Calculations with revPBE in SIESTA have given us the mean nearest-neighbour distance and Poisson's ratio of 10 crystals of two elements, which are set out in the table below.

```
crystal,mean nearest-neighbour distance (Å),Poisson's ratio
BaSr (CsCl type),4.173,0.21
BaSr3 (Fm-3m),4.138,0.24
Li3Au (Fm-3m),2.740,0.36
InAs (zinc blende),2.715,0.28
GaRu (CsCl type),2.645,0.30
SiGe (zinc blende),2.458,0.19
HgO (zinc blende),2.300,0.48
Ge3C (P-4m2),2.221,0.21
ZrO2 (rutile),2.124,0.29
WO3 (P6/mmm),1.925,0.23
```

We see no clear relation between the Poisson's ratio and the mean nearest-neighbour distance in this table.